Carbon-doped crystals: substitution energy and distance to the site's neighbours

Calculations with PET-MAD-S 1.6 in UPET 0.3.1 provided the substitution energy and distance to the site's neighbours for the 16 carbon-doped crystals in the following table.

| crystal | crystal structure | defect | substitution energy (eV) | mean distance to neighbours (Å) |
|---|---|---|---|---|
| GeTe | Cm | C-doped, −1.5% biaxial strain in the (11-20) plane, cell of 32 atoms | 4.06 | 2.9063 |
| Bi2Se | I4_1/amd | C-doped, cell of 24 atoms | 4.05 | 2.3493 |
| Mo5SiB2 | I4/mcm | C-doped, cell of 32 atoms | 1.74 | 2.3344 |
| Zr2NbN3 | P-3m1 | C-doped, cell of 24 atoms | 1.47 | 2.2954 |
| Sn | diamond | C-doped, cell of 32 atoms | 3.03 | 2.2851 |
| Hf8N5 | P-4m2 | C-doped, cell of 26 atoms | 1.53 | 2.2444 |
| NbN | WC type | C-doped, cell of 36 atoms | 1.54 | 2.2291 |
| WMo3N4 | P-6m2 | C-doped, cell of 32 atoms | 0.42 | 2.1567 |
| TiMo7N8 | P3m1 | C-doped, cell of 32 atoms | 0.98 | 2.1516 |
| TiMoN2 | P-3m1 | C-doped, cell of 36 atoms | 1.52 | 2.1428 |
| HfTi2N3 | P-3m1 | C-doped, cell of 24 atoms | 1.37 | 2.1019 |
| Hg2SiGeP4 | I-4 | C-doped, cell of 40 atoms | 2.15 | 2.0908 |
| PdTeSe | P3m1 | C-doped, cell of 27 atoms | 4.67 | 2.0539 |
| Si5Ge3 | R3m | C-doped, cell of 32 atoms | 1.74 | 2.0337 |
| Si6Ge | R3m | C-doped, cell of 42 atoms | 1.19 | 1.9918 |
| MoB2 | P6/mmm | C-doped, cell of 24 atoms | 1.64 | 1.6460 |

In this set of crystals, the substitution energy does not follow the distance to the site's neighbours in any clear way. Of all entries, C-doped PdTeSe has the highest substitution energy (4.67 eV) and C-doped WMo3N4 the lowest (0.42 eV).

Defect energies refer to neutral defects, with atoms exchanged with the pure elements.